**Values of densities of states near the Fermi level in crystals of space group P2/m**

For 9 crystals of space group P2/m, the table reports the densities of states near the Fermi level as calculated with PW91 in FLEUR. The calculations use crystal structures relaxed beforehand with another method, PBEsol. The mean atomic mass does not come from the calculations. It follows from the formula.

| crystal | mean atomic mass (u) | DOS within 0.2 eV of the Fermi level (states/eV per atom) |
|---|---|---|
| Cu3AuSb4 | 109.33 | 0.42 |
| Cu3AuSn4 | 107.81 | 0.32 |
| HfTa2NbN4 | 86.17 | 0.38 |
| ZrTa2NbN4 | 75.26 | 0.39 |
| ZrHf2MoN4 | 75.02 | 0.27 |
| TiTa2NbN4 | 69.84 | 0.43 |
| NiAgSe2S2 | 64.77 | 0.53 |
| Ti4Si3Ge | 43.54 | 0.52 |
| Al5CoCu3 | 42.72 | 0.44 |

As a rule, the density of states near the Fermi level is lower where the mean atomic mass is higher, with some exceptions. Cu3AuSb4 runs against this trend. Its mean atomic mass is higher than that of ZrHf2MoN4 (109.33 u against 75.02 u), yet its density of states near the Fermi level is higher (0.42 states/eV per atom against 0.27 states/eV per atom). With mean atomic masses of 75.26 u and 75.02 u, ZrTa2NbN4 and ZrHf2MoN4 are close in mean atomic mass. Their densities of states near the Fermi level, 0.39 states/eV per atom and 0.27 states/eV per atom, are not.